### Maximum shift of a host atom and defect formation energy of oxygen interstitials in crystals that contain phosphorus

Each row gives maximum shift of a host atom and defect formation energy for one of 9 oxygen interstitials in crystals that contain phosphorus. The numbers were calculated with MACE-MPA-0, using MACE.

\begin{tabular}{lrrrr}
\hline
crystal & crystal structure & defect & max. shift of a host atom (Å) & defect formation energy (eV) \\
\hline
Hf3P2 & Pnma & O interstitial, cell of 41 atoms & 0.175 & -4.4 \\
Ga3As2P & P3m1 & O interstitial, −0.75\% biaxial strain in the (0001) plane, cell of 25 atoms & 0.441 & -1.5 \\
GaIn3P4 & P-43m & O interstitial, cell of 33 atoms & 0.460 & -1.6 \\
InPt5P & P4/mmm & O interstitial, cell of 29 atoms & 0.467 & 1.2 \\
AlGaIn2P4 & P-42m & O interstitial, cell of 33 atoms & 0.475 & -2.2 \\
Al2GaAsP2 & Imm2 & O interstitial, cell of 31 atoms & 0.496 & -2.1 \\
B3P2N & Imm2 & O interstitial, cell of 31 atoms & 0.526 & -0.3 \\
NbPO5 & P4/nmm & O interstitial, cell of 29 atoms & 0.712 & 1.4 \\
Al2AsPO8 & I-4 & O interstitial, cell of 25 atoms & 1.144 & 1.7 \\
\hline
\end{tabular}

Of all entries, the O interstitial in Al2AsPO8 has the largest maximum shift of a host atom, 1.144 Å. The O interstitial in Hf3P2 has the smallest one, 0.175 Å. On the whole, the maximum shift of a host atom is larger in crystals whose defect formation energy is higher.

The tendency does not hold for the O interstitial in Ga3As2P compared with the O interstitial in AlGaIn2P4. The O interstitial in Ga3As2P has the higher defect formation energy, −1.5 eV against −2.2 eV. Its maximum shift of a host atom of 0.441 Å is still smaller than the 0.475 Å of the O interstitial in AlGaIn2P4. The O interstitial in InPt5P and the O interstitial in Al2GaAsP2 are another exception. The O interstitial in InPt5P has the higher defect formation energy, with 1.2 eV against −2.1 eV. Yet its maximum shift of a host atom is smaller, with 0.467 Å against 0.496 Å. The 3 crystals that contain aluminium have a mean maximum shift of a host atom of 0.705 Å. The others average 0.464 Å. Defect energies are given for atoms exchanged with the pure elements. The defects themselves are neutral.